Table of mean nearest-neighbour distance and lattice thermal conductivity at 300 K: crystals with the antifluorite structure

This table collects 9 crystals with the antifluorite structure. Their mean nearest-neighbour distance and lattice thermal conductivity at 300 K were calculated with UPET at the PET-MAD-S 1.6 level. Mean atomic masses are taken from the formulas and are not part of the calculated output.

\begin{tabular}{lrrr}
\hline
crystal & mean nearest-neighbour distance (Å) & mean atomic mass (u) & lattice thermal conductivity at 300 K (W/(m K)) \\
\hline
Na2O & 2.38 & 20.7 & 10 \\
Mg2Si & 2.74 & 25.6 & 11 \\
Na2S & 2.82 & 26.0 & 7 \\
Li2Se & 2.59 & 31.0 & 11 \\
Na2Se & 2.93 & 41.7 & 5 \\
Na2Te & 3.15 & 57.9 & 4 \\
Sr2Si & 3.29 & 67.8 & 7 \\
Rb2Se & 3.48 & 83.3 & 2 \\
Rb2Te & 3.69 & 99.5 & 2 \\
\hline
\end{tabular}

The mean nearest-neighbour distance spans from 2.38 Å for Na2O up to 3.69 Å for Rb2Te. There is a general trend in the table for the mean nearest-neighbour distance to be larger where the mean atomic mass is higher. An example that goes the other way: the mean atomic mass of Li2Se (31.0 u) is higher than that of Mg2Si (25.6 u), and still Li2Se has a smaller mean nearest-neighbour distance, 2.59 Å compared with 2.74 Å. In the series Na2O 2.38 Å, Na2S 2.82 Å, Na2Se 2.93 Å, Na2Te 3.15 Å, only one element changes, moving down its group, and the mean nearest-neighbour distance rises at each step.